The following table lists 13 chlorine-doped crystals together with their change in volume per atom and substitution energy, values that were obtained from r2SCAN+rVV10 calculations carried out in the unnamed plane-wave code.

| crystal | crystal structure | defect | change in volume (%) | substitution energy (eV) |
|---|---|---|---|---|
| Al4SeC2S | I-4 | Cl-doped, cell of 64 atoms | -0.257 | 0.817 |
| Li3AsO4 | Pmn2_1 | Cl-doped, cell of 32 atoms | 5.823 | 3.494 |
| TaWO4 | P-42_1m | Cl-doped, cell of 24 atoms | 3.726 | 3.529 |
| W3MoTe4Se4 | Pm | Cl-doped, cell of 24 atoms | -1.757 | -0.825 |
| Ge7SnSe8 | Cm | Cl-doped, cell of 32 atoms | -0.979 | 0.283 |
| Sn2SeS | Pmn2_1 | Cl-doped, cell of 32 atoms | -0.151 | 0.234 |
| WTe2 | P6_3/mmc | Cl-doped, cell of 24 atoms | -1.261 | -0.159 |
| Cd2SeS | P4/nmm | Cl-doped, cell of 32 atoms | 0.889 | -0.712 |
| CuBSe2 | I-42d | Cl-doped, cell of 32 atoms | 1.165 | 0.847 |
| PbO2 | Pa-3 | Cl-doped, cell of 24 atoms | 5.179 | 1.059 |
| Ti3O | P-31c | Cl-doped, cell of 48 atoms | 1.929 | 5.338 |
| ZnHgS2 | P3m1 | Cl-doped, cell of 36 atoms | 1.083 | 0.020 |
| SrHBr | P4/nmm | Cl-doped, cell of 48 atoms | -0.572 | -0.363 |

Of all the crystals listed, Cl-doped Li3AsO4 shows the largest change in volume per atom (5.823 %), while the smallest change in volume per atom belongs to Cl-doped W3MoTe4Se4 (-1.757 %). The change in volume per atom and the substitution energy broadly move together in this set, so that crystals with a larger change in volume per atom mostly show a higher substitution energy as well.

Cl-doped Cd2SeS runs against this tendency: its change in volume per atom of 0.889 % is larger than that of Cl-doped Ge7SnSe8 (-0.979 %), yet its substitution energy, -0.712 eV, is lower than the 0.283 eV found for Cl-doped Ge7SnSe8. The 4 crystals that contain oxygen have a mean change in volume per atom of 4.164 %, while the remaining ones have a mean of -0.204 %.